For 15 crystals that contain boron, the band gap and effective electron mass were calculated with TASK, using VASP 6.6.1, and are collected in the table below. All crystal structures had first been relaxed with r2SCAN, and the calculations start from these. The mean atomic mass is not a result of the calculations. It follows directly from the chemical formula.

| crystal | structure | band gap (eV) | mean atomic mass (u) | electron mass (mₑ) |
|---|---|---|---|---|
| GaB2SbAs2 | P3m1 | 0.7 | 60 | 0.2 |
| GaPbBO4 | Pnma | 4.8 | 50 | 0.8 |
| GaBAsP | Pmm2 | 0.7 | 47 | 0.3 |
| Ga2BP3 | I-4m2 | 1.2 | 41 | 0.3 |
| Cu2B2SeS3 | C2 | 2.2 | 40 | 0.4 |
| BaGaBO4 | Pnma | 5.8 | 40 | 0.5 |
| Sc2In2BN5 | R3m | 1.7 | 40 | 0.4 |
| BSi2As | I-42d | 0.5 | 35 | 0.3 |
| SrGaBO4 | Pnma | 5.9 | 33 | 0.5 |
| Al3BAsP3 | Pmm2 | 1.5 | 32 | 0.4 |
| GaB2P3 | P3m1 | 0.5 | 31 | 0.3 |
| B4AsP3 | R3m | 1.3 | 26 | 0.3 |
| Si2BP | I-42d | 0.7 | 24 | 0.3 |
| B7P2N5 | I-4m2 | 1.0 | 15 | 0.9 |
| B4PN3 | Pm | 1.5 | 15 | 0.4 |

The effective electron mass mostly follows the band gap: crystals with a larger band gap generally show a larger effective electron mass. The trend does not hold for Cu2B2SeS3 and B7P2N5. Although Cu2B2SeS3 has the larger band gap, 2.2 eV compared with 1.0 eV, its effective electron mass of 0.4 mₑ is smaller than that of B7P2N5, 0.9 mₑ. The 3 crystals that contain oxygen have a mean band gap of 5.5 eV. For the others, the mean is 1.1 eV.